The following table gives mean nearest-neighbour distance and formation energy for 10 crystals of space group Amm2, as calculated by UPET at the PET-MAD-S 1.6 level. Some of these crystals exist only on paper. Calculations of this kind cannot show which of them can be made.

```
crystal     mean nearest-neighbour distance (Å)  formation energy (eV/atom)
Ag7Au2Sn3                                 2.914                       0.099
CsPbBr3                                   3.143                      -1.617
MgCd2HgTe4                                2.818                      -0.617
YIrC2                                     1.882                      -0.447
Zr2SnPbH6                                 1.976                      -0.188
Li5PS4Cl2                                 2.225                      -1.426
Si8GeSn6C                                 2.355                       0.273
Cs4LiAgBi2                                3.355                      -0.494
Al3GaAs3P                                 2.422                      -0.596
Cu3SbS4                                   2.304                      -0.260
```

Formation energy and mean nearest-neighbour distance show no clear relation in this table. Among the crystals listed, mean nearest-neighbour distance is largest for Cs4LiAgBi2 and smallest for YIrC2, with 3.355 Å and 1.882 Å respectively.